### Calculated onset of strong absorption and refractive index at 589 nm of crystals of three elements

For 15 crystals of three elements, the onset of strong absorption and refractive index at 589 nm were calculated with r2SCAN (shifted to the HSE06 gap) in VASP and are given below.

| crystal | structure | onset of absorption above 10 per μm (eV) | refractive index at 589 nm |
|---|---|---|---|
| Ge3Te2Se | I4/mmm | 0.779 | 4.456 |
| Pb3Te2Se | I4/mmm | 1.620 | 6.628 |
| Cu2SiSe3 | Cc | 2.048 | 3.463 |
| CuInS2 | P-4m2 | 2.516 | 2.786 |
| W3MoO12 | I4mm | 2.619 | 2.669 |
| TiSnBr6 | Fm-3m | 2.725 | 2.740 |
| LaSeO | Cmce | 2.903 | 2.761 |
| SrBi2O6 | P-31m | 3.489 | 2.086 |
| AlCuS2 | P1 | 3.617 | 2.581 |
| Si3Sn3N8 | Pm | 4.355 | 2.162 |
| LaSO | Cmce | 4.381 | 2.340 |
| Ba3P2S8 | P-3m1 | 4.429 | 2.282 |
| TiSnF6 | Fm-3m | 5.509 | 1.625 |
| ZnGeO3 | R-3 | 5.587 | 1.905 |
| LaAlO3 | R-3c | 6.219 | 2.035 |

Onset of strong absorption and refractive index at 589 nm mostly move in opposite directions in this set. LaSO has a higher onset of strong absorption than SrBi2O6, 4.381 eV against 3.489 eV, but a higher refractive index at 589 nm, 2.340 against 2.086. This runs against the trend. Likewise, LaSeO has a higher onset of strong absorption than W3MoO12 (2.903 eV vs. 2.619 eV) but the higher refractive index at 589 nm of the two (2.761 vs. 2.669).